### Transverse speed of sound, effective electron mass, longitudinal speed of sound and bulk modulus in crystals of space group R3m that contain selenium

Listed here are 10 crystals of space group R3m that contain selenium with their transverse speed of sound, effective electron mass, longitudinal speed of sound and bulk modulus, as calculated with PBE in VASP 6.6.1.

```
crystal,transverse speed of sound (km/s),electron mass (mₑ),longitudinal speed of sound (km/s),bulk modulus (GPa)
MgPbTeSe,1.90,0.23,3.4,45.47
MgCd4Se5,1.75,0.08,3.6,45.13
ZnCd3TeSe3,1.75,0.05,3.5,44.55
Mg4TeSe3,2.13,0.19,4.3,41.77
VCu3SeS3,2.40,1.74,4.2,40.38
ZnCd3Te3Se,1.68,0.05,3.3,39.41
NaSbSeS,2.32,0.20,4.1,39.40
TaCu3SeS3,2.15,1.24,3.7,37.54
NaBiSeS,2.01,0.20,3.5,37.32
NbCu3SeS3,2.37,1.22,4.0,37.10
```

In the series VCu3SeS3 1.74 mₑ, NbCu3SeS3 1.22 mₑ, TaCu3SeS3 1.24 mₑ a single element descends its group, and the effective electron mass rises at some steps and falls at others. A higher transverse speed of sound mostly goes with a larger effective electron mass in this table. Compare Mg4TeSe3 and MgPbTeSe. Although the transverse speed of sound of Mg4TeSe3 (2.13 km/s) is higher than that of MgPbTeSe (1.90 km/s), the effective electron mass of Mg4TeSe3 (0.19 mₑ) is smaller than that of MgPbTeSe (0.23 mₑ).